We ran HSE06 calculations in VASP for 9 films that contain germanium. The table shows the resulting electron affinity and ionisation energy. The geometries come from an earlier relaxation with PBEsol.

| crystal | crystal structure | film | electron affinity (eV) | ionisation energy (eV) |
|---|---|---|---|---|
| Ge2Sb2Te5(010) | Cm | 6.0 Å | 3.8 | 4.512 |
| GePbSeS(100) | Pmn2_1 | 10.2 Å | 3.7 | 4.623 |
| GeSnTe2(010) | Cm | 8.6 Å | 3.8 | 4.705 |
| Sc2GeTe3Se(100) | Imm2 | 8.6 Å | 3.8 | 4.829 |
| Ge3TeSeS(010) | Cm | 5.9 Å | 4.1 | 4.934 |
| Ge3Sn(10-10) | P-3m1 | 3.6 Å, H-capped | 3.2 | 5.158 |
| SiGe(11-20) | P3m1 | 3.9 Å, H-capped | 2.6 | 5.459 |
| SiGeO4(001) | P-42_1m | 16.7 Å | 4.9 | 7.685 |
| ZrGeO4(001) | I4_1/a | 10.5 Å | 3.0 | 8.730 |

In these crystals, electron affinity and ionisation energy do not appear to be related in any clear way. The electron affinity ranges from 2.6 eV for SiGe(11-20) to 4.9 eV for SiGeO4(001).